### Crystals that contain tantalum: Young's modulus, volume per atom and bulk modulus

The table below gives the Young's modulus, volume per atom and bulk modulus for 13 crystals that contain tantalum. All numbers come from PET-OMat-S+D3(BJ) calculations run in UPET.

```
crystal     structure  Young's modulus (GPa)  volume per atom (Å³)  bulk modulus (GPa)
ScTaCl8            P2                     16                26.444                12.3
TaAsBr8          P2/m                     23                29.768                15.3
Ta2Br5Cl3          Cm                     22                27.375                16.6
TaCu3Te3Se        R3m                     58                23.811                35.2
TaNb2PO10         P-4                    103                12.949                48.7
TaV3O10            P1                    171                10.880               116.5
Ta3VO10            P1                    180                11.671               125.5
TaNbBi2            C2                    111                22.479               126.9
TaNbSb2            P1                    170                20.783               142.5
TaInC2         P6_3mc                    120                15.271               150.1
TaGaC2         P6_3mc                    141                13.484               158.8
TaNbP2             C2                    300                15.540               207.5
LuTaO4           R-3m                    304                10.873               240.8
```

The largest volume per atom in the table belongs to TaAsBr8 (29.768 Å³). The smallest volume per atom belongs to LuTaO4 (10.873 Å³). The Young's modulus and the volume per atom seem to move in opposite directions. There may be exceptions to this. One exception can be seen when TaNbSb2 is compared with TaNb2PO10. TaNbSb2 has the higher Young's modulus, 170 GPa against 103 GPa. But its volume per atom is larger, 20.783 Å³ against 12.949 Å³. The Young's modulus of TaV3O10 (171 GPa) is almost equal to that of TaNbSb2 (170 GPa). Yet the volume per atom differs clearly, with 10.880 Å³ for TaV3O10 and 20.783 Å³ for TaNbSb2.